## Table of Debye temperature and effective hole mass for crystals that contain barium

Using the unnamed code with r2SCAN, we calculated the Debye temperature and effective hole mass of 7 crystals that contain barium. The table summarises these values.

| crystal | structure | elastic Debye temperature (K) | hole mass (mₑ) |
|---|---|---|---|
| BaBe3O4 | P-62c | 647.62 | 1.6 |
| Ba2ZrTiO6 | P4/mmm | 577.04 | 1.4 |
| BaNb2O6 | P-31m | 357.62 | 1.1 |
| Ba2Hf2S3O3 | Fmmm | 400.05 | 0.7 |
| BaZrAg2Te4 | Cmm2 | 134.90 | 0.6 |
| BaSe | rock salt | 215.23 | 0.5 |
| Ba3Na3BiP2 | P-6 | 222.67 | 0.3 |

Crystals with a higher Debye temperature mostly have a larger effective hole mass as well, although this is a tendency rather than a strict rule. An exception appears with Ba3Na3BiP2 and BaZrAg2Te4. The effective hole mass of Ba3Na3BiP2 is smaller (0.3 mₑ, against 0.6 mₑ for BaZrAg2Te4), even though Ba3Na3BiP2 has the higher Debye temperature (222.67 K, against 134.90 K). For the Debye temperature, the two extremes are BaBe3O4, at 647.62 K, and BaZrAg2Te4, at 134.90 K.

Whether every one of these crystals can be made is not something these calculations can answer. Some exist only as calculated structures.